Calculated elastic constant C12 and minimum optical phonon frequency for crystals that contain tungsten

The table lists elastic constant C12 and minimum optical phonon frequency for 8 crystals that contain tungsten, calculated with PET-MAD-S 1.6 in UPET 0.3.1.

```
crystal                   C12 (GPa)  min. optical phonon at Γ (cm⁻¹)
BaWS4 (I4_1/a)                 26.5                             27.8
W4MoN5 (P-6m2)                203.4                             49.3
Ti3Al2W (P4/mmm)              118.6                            136.3
Cu3W4 (P6/mmm)                187.0                            -26.1
HfWSiC (R3m)                  115.0                            120.9
AgWO3 (cubic perovskite)      132.6                             95.3
Nb4WSi5 (R-3m)                 92.4                             73.9
NbWMo2 (Heusler)              113.5                            163.6
```

For these crystals, the minimum optical phonon frequency and the elastic constant C12 show no evident connection. A quick reading aid for the table: negative entries are imaginary frequencies, and any such mode shows that the structure is not stable as given.